The maximum shift of a host atom and outward shift of the neighbours of hafnium vacancies

This table gives calculated maximum shift of a host atom and outward shift of the neighbours for 8 hafnium vacancies. The method is PET-OMat-S, and the program is UPET 0.3.1.

```
crystal,crystal structure,defect,max. shift of a host atom (Å),mean outward shift of neighbours (Å)
Hf3N2,R-3m,"Hf vacancy (6-fold site), cell of 34 atoms",0.114,0.11
Hf5CN4,R-3m,"Hf vacancy (site 2 of 3), cell of 29 atoms",0.083,0.08
ZrHfN2,P-3m1,"Hf vacancy, cell of 31 atoms",0.111,0.11
Hf2CN,P4/mmm,"Hf vacancy (next to 4 C and 2 N), cell of 31 atoms",0.079,0.07
Hf6NiSb2,P-62m,"Hf vacancy (14-fold site), cell of 26 atoms",0.133,-0.06
HfTi2CN2,I4mm,"Hf vacancy, cell of 29 atoms",0.132,0.09
Hf2Cu,I4/mmm,"Hf vacancy, −1% biaxial strain in the (001) plane, cell of 26 atoms",0.104,0.00
Hf3InN4,Pm-3m,"Hf vacancy, cell of 31 atoms",0.116,0.09
```

The Hf vacancy in Hf6NiSb2 has the largest maximum shift of a host atom in the table, 0.133 Å, and the Hf vacancy in Hf2CN has the smallest, at 0.079 Å. No clear connection between the maximum shift of a host atom and the outward shift of the neighbours appears among these crystals.

For the Hf vacancy in Hf6NiSb2 and the Hf vacancy in HfTi2CN2, the maximum shifts of a host atom almost match at 0.133 Å and 0.132 Å, yet the outward shifts of the neighbours are clearly apart, -0.06 Å against 0.09 Å. Averaged over the 3 crystals that contain carbon, the maximum shift of a host atom is 0.098 Å. For the remaining crystals it is 0.116 Å.